We calculated the elastic constant C12, elastic constant C13 and volume per atom of 13 crystals that contain antimony with MACE-MPA-0. The calculations were run in MACE, and the results are collected in the table below.

| crystal | structure | C12 (GPa) | C13 (GPa) | volume per atom (Å³) |
|---|---|---|---|---|
| AlBiSbAs | R3m | 42 | 20.6 | 25.89 |
| In2AuSb3 | P-3m1 | 37 | 37.1 | 27.51 |
| Al4SbAsP2 | R3m | 56 | 49.4 | 23.20 |
| Zr5Bi3Sb | P6_3/mcm | 73 | 60.1 | 23.36 |
| Ca4SbPO | I4mm | 32 | 20.3 | 24.51 |
| Al2Ga3SbAs4 | R3m | 44 | 36.0 | 24.60 |
| AlSbP2 | R3m | 37 | 3.9 | 26.08 |
| Ba2GaSbO6 | P4/mmm | 86 | 81.0 | 13.88 |
| AlGa2Sb2As | P3m1 | 35 | 28.4 | 27.45 |
| CaIn2SbP | P6_3mc | 23 | 33.1 | 29.19 |
| NaLi3Nb2Sb2O12 | R3 | 51 | 81.2 | 11.27 |
| AlPb2SbO6 | P4/mmm | 94 | 97.9 | 12.70 |
| InCu2Au2Sb | I4mm | 60 | 73.5 | 18.85 |

The volume per atom ranges from 11.27 Å³ for NaLi3Nb2Sb2O12 to 29.19 Å³ for CaIn2SbP. Broadly, the elastic constant C12 moves against the volume per atom: a larger volume per atom mostly goes with a lower elastic constant C12. Zr5Bi3Sb and NaLi3Nb2Sb2O12 show an exception. The volume per atom is larger for Zr5Bi3Sb (23.36 Å³, against 11.27 Å³ for NaLi3Nb2Sb2O12), yet the elastic constant C12 of Zr5Bi3Sb is higher: 73 GPa against 51 GPa. Whether all of these crystals can be prepared is not something these calculations can answer. Some are known only from calculations.